For 10 crystals that contain molybdenum, the table gives the band gaps. These are calculated values, obtained with vdW-DF2 in SIESTA 5.4.2. We took the structures as relaxed with r2SCAN+D3(BJ) and did not relax them again. The mean atomic mass is included for reference and follows from the formula, not from any calculation.

```
crystal    structure  band gap (eV)  mean atomic mass (u)
ReMo3S8         Imm2          0.000                 60.88
Mo2TeS3         P3m1          0.170                 69.28
W2Mo2SeS7         Pm          0.861                 71.91
NbMo3Se8        Pmm2          0.000                 84.38
W2MoSe3S3         Cm          1.010                 88.52
Mo4Te3Se5       P3m1          0.000                 96.79
WMoTe2S2          Cm          0.601                 99.85
WMoTeSe3        C2/m          0.715                107.38
WMo3Te7Se         Pm          0.000                120.32
WMoTe4            Cm          0.862                131.70
```

We see no clear trend linking the mean atomic mass to the band gap in this set. The mean band gap is 0.675 eV for the 6 crystals that contain tungsten and 0.043 eV for all others.